In the table, 10 crystals of space group P2_1/m are given with their maximum atomic spin moments, which were obtained from r2SCAN calculations in VASP. All structures had been relaxed beforehand, with PBE+U. Unlike the other columns, the mean atomic mass follows directly from the formula.

```
crystal     max. spin moment of an atom (μB)  mean atomic mass (u)
Cs2MnTl2O4                              2.70                    88
V3TlO7                                  1.09                    43
NaVO2F2                                 0.00                    24
Mn3PdO7                                 3.10                    35
Mg2NbFeO6                               4.11                    29
VCrNi2O6                                2.77                    32
LuV3O9                                  0.00                    36
V3SnO7                                  1.19                    35
V3InO7                                  1.77                    35
CrSnO3                                  2.90                    44
```

The 6 crystals that contain vanadium have a mean maximum atomic spin moment of 1.14 μB, the others one of 3.20 μB. Between mean atomic mass and maximum atomic spin moment, no clear connection can be made out for these crystals.

It should be kept in mind that some of these crystals exist only on paper. Calculations of this kind do not establish whether they can be made.